**Calculated distance to the site's neighbours and change in volume per atom across point defects in crystals that contain aluminium**

For 13 point defects in crystals that contain aluminium, the table reports distance to the site's neighbours and change in volume per atom. All entries come from PBE calculations run in Quantum ESPRESSO 7.5.

\begin{tabular}{lrrrr}
\hline
crystal & crystal structure & defect & mean distance to neighbours (Å) & change in volume (\%) \\
\hline
Ti6Al16Ir7 & Fm-3m & Nb-doped, cell of 29 atoms & 3.073 & -0.029 \\
Al2CuAg & P-6m2 & 25\% In & 2.945 & 4.350 \\
Al10WMo & P312 & Zn-doped, cell of 36 atoms & 2.797 & 0.016 \\
AlCuPt2 & P4/mmm & 25\% Sn & 2.792 & 3.342 \\
Al4CuPt3 & R3 & 25\% Cd & 2.743 & 5.859 \\
ScAlAs2 & R-3m & 25\% S & 2.741 & -1.284 \\
VAl & P4/mmm & 6.25\% Ga & 2.726 & -0.218 \\
AlFe3 & Fm-3m & Mo-doped, cell of 32 atoms & 2.512 & 0.532 \\
Al2PN & R3m & Ge-doped, cell of 28 atoms & 2.370 & -0.282 \\
Al2GaN3 & Pmmm & Pb-doped, cell of 48 atoms & 2.286 & 4.074 \\
Ga3AlN4 & Pm & Si-doped, cell of 32 atoms & 2.271 & 4.812 \\
AlTlNi6N2 & P4/mmm & 16.7\% Zn & 2.069 & 6.492 \\
ScAl2InN4 & R-3m & 12.5\% Si & 2.018 & -0.707 \\
\hline
\end{tabular}

Nb-doped Ti6Al16Ir7 has the largest distance to the site's neighbours in the table, at 3.073 Å, and ScAl2InN4 with 12.5% Si the smallest, at 2.018 Å. No clear relation between change in volume per atom and distance to the site's neighbours appears in this table. The 5 crystals that contain nitrogen have a mean distance to the site's neighbours of 2.203 Å, the others one of 2.791 Å.